The following table covers 14 oxygen vacancies and gives their gap between filled and empty levels, maximum shift of a host atom and outward shift of the neighbours as calculated with PBEsol in VASP.

| crystal | crystal structure | defect | gap between filled and empty levels (eV) | max. shift of a host atom (Å) | mean outward shift of neighbours (Å) |
|---|---|---|---|---|---|
| NbPO5 | P4/nmm | O vacancy (next to 1 Nb), cell of 27 atoms | 0.05 | 0.319 | 0.32 |
| Mg4HfTiO8 | P222_1 | O vacancy (site 2 of 4), cell of 27 atoms | 0.72 | 0.086 | 0.01 |
| NbO2 | I4_1/a | O vacancy (site 2 of 2), cell of 23 atoms | 0.00 | 0.189 | -0.01 |
| Si3GeO8 | Pmmm | O vacancy (site 2 of 4), cell of 35 atoms | 2.76 | 0.066 | -0.03 |
| Mg4ZnO5 | C2/m | O vacancy (next to 4 Mg and 2 Zn), cell of 29 atoms | 2.80 | 0.320 | -0.05 |
| Mg3Zn2CdO6 | Cm | O vacancy (site 6 of 6), cell of 23 atoms | 1.66 | 0.706 | -0.06 |
| AlGa3O6 | R3 | O vacancy (site 1 of 2), cell of 39 atoms | 2.46 | 0.465 | -0.07 |
| GaInO3 | R32 | O vacancy (next to 2 Ga and 2 In), cell of 39 atoms | 1.37 | 0.338 | -0.08 |
| ZnAlGaO4 | R3m | O vacancy (next to 1 Ga and 3 Zn), cell of 27 atoms | 1.48 | 0.387 | -0.11 |
| SiGeSn2O8 | Immm | O vacancy (next to 1 Ge, 1 Si and 1 Sn), cell of 23 atoms | 1.60 | 0.722 | -0.18 |
| ZnSiO3 | Imm2 | O vacancy (site 1 of 4), cell of 29 atoms | 2.30 | 0.808 | -0.24 |
| SiO2 | P3_121 | O vacancy, cell of 26 atoms | 5.44 | 0.681 | -0.32 |
| In2SiGeO7 | Cm | O vacancy (site 3 of 5), cell of 32 atoms | 2.37 | 0.545 | -0.37 |
| MnH2O2 | – | O vacancy, sheet, cell of 34 atoms | 0.44 | 1.206 | -1.21 |

The maximum shift of a host atom and the outward shift of the neighbours mostly move in opposite directions across the table. One exception is the O vacancy in NbPO5 compared with the O vacancy in Si3GeO8. Its maximum shift of a host atom is larger (0.319 Å against 0.066 Å), while its outward shift of the neighbours is larger (0.32 Å against -0.03 Å). The O vacancy in MnH2O2 has the largest maximum shift of a host atom in the table, at 1.206 Å, and the O vacancy in Si3GeO8 the smallest, at 0.066 Å.